The values in this table are bulk modulus, density, Young's modulus and volume per atom for 10 crystals that contain calcium, calculated in UPET 0.3.1 at the PET-OMAD-S level.

| crystal | structure | bulk modulus (GPa) | density (g/cm³) | Young's modulus (GPa) | volume per atom (Å³) |
|---|---|---|---|---|---|
| SrCa2 | C2/c | 15.4 | 2.11 | 20 | 44.0 |
| BaCa3S4 | Pm-3m | 55.0 | 3.16 | 85 | 25.3 |
| Sr3CaSi8 | C222 | 57.2 | 3.39 | 95 | 21.5 |
| SrCa4La3 | Im-3m | 22.0 | 3.53 | 33 | 39.0 |
| CaGa | Cmcm | 36.7 | 3.64 | 62 | 25.0 |
| Sr3CaF8 | Pm-3m | 73.7 | 4.13 | 95 | 15.2 |
| Ca2AgSn | Amm2 | 36.8 | 4.71 | 50 | 27.0 |
| CaSnO3 | cubic perovskite | 157.2 | 5.29 | 215 | 13.0 |
| CaAuSb | half-Heusler | 61.7 | 7.91 | 81 | 25.1 |
| CaCuPt4 | Cmmm | 162.2 | 14.34 | 179 | 17.1 |

CaCuPt4 has the highest density, at 14.34 g/cm³, while SrCa2 has the lowest, at 2.11 g/cm³. The bulk modulus and the density broadly move together here. A higher bulk modulus usually means a higher density, though not in every case. BaCa3S4 and SrCa4La3 are a case where the trend breaks. Although BaCa3S4 has the higher bulk modulus, at 55.0 GPa versus 22.0 GPa, its density is lower, at 3.16 g/cm³ versus 3.53 g/cm³. If you take only the 4 crystals that contain strontium, their mean density is 3.29 g/cm³. For the others it is 6.51 g/cm³.